# Crystals that contain silicon: density, volume per atom and formation energy

For 13 crystals that contain silicon, the density, volume per atom and formation energy listed here come from calculations with PBE, carried out in VASP. The mean atomic mass does not come from the calculations at all but simply from the composition in the formula.

| crystal | density (g/cm³) | volume per atom (Å³) | formation energy (eV/atom) | mean atomic mass (u) |
|---|---|---|---|---|
| Si6Ge9Sn (P3m1) | 4.236 | 23.1 | 0.057 | 59 |
| NiPt2RuSi4 (Pm) | 9.664 | 14.2 | -0.622 | 83 |
| Fe3Si (Fm-3m) | 7.393 | 11.0 | -0.325 | 49 |
| Nb4WSi (P4/mcc) | 9.181 | 17.6 | -0.058 | 97 |
| HfTaSiGe (Pmn2_1) | 10.950 | 17.4 | -0.292 | 115 |
| TiTa6SiC4 (P-6m2) | 12.483 | 13.4 | -0.516 | 101 |
| VCoNiRuSi8 (Cm) | 4.859 | 14.1 | -0.293 | 41 |
| Zn3AlPt3Si (Amm2) | 11.693 | 14.8 | -0.465 | 105 |
| HfSiGe3SnAs8 (Pm) | 4.999 | 27.1 | 0.085 | 82 |
| NbW4Si9Ge (I4mm) | 9.086 | 14.1 | -0.317 | 77 |
| WSi2 (fluorite) | 7.801 | 17.0 | 0.522 | 80 |
| HfSiSnC (Pmm2) | 7.563 | 18.5 | 0.393 | 84 |
| Pd8SiGe3 (P-6m2) | 10.015 | 15.2 | -0.416 | 91 |

The largest volume per atom in the table belongs to HfSiGe3SnAs8, at 27.1 Å³, while Fe3Si sits at the other end with 11.0 Å³. There is a general trend linking the two properties. Crystals whose formation energy is higher mostly have a volume per atom that is larger too.

The comparison between Fe3Si and NiPt2RuSi4 breaks the pattern. The formation energy is -0.325 eV/atom for Fe3Si and -0.622 eV/atom for NiPt2RuSi4, but the volume per atom of Fe3Si, 11.0 Å³, is smaller than the 14.2 Å³ found for NiPt2RuSi4. Among the 3 entries that contain tin, the mean volume per atom is 22.9 Å³, while for the others it is 14.9 Å³.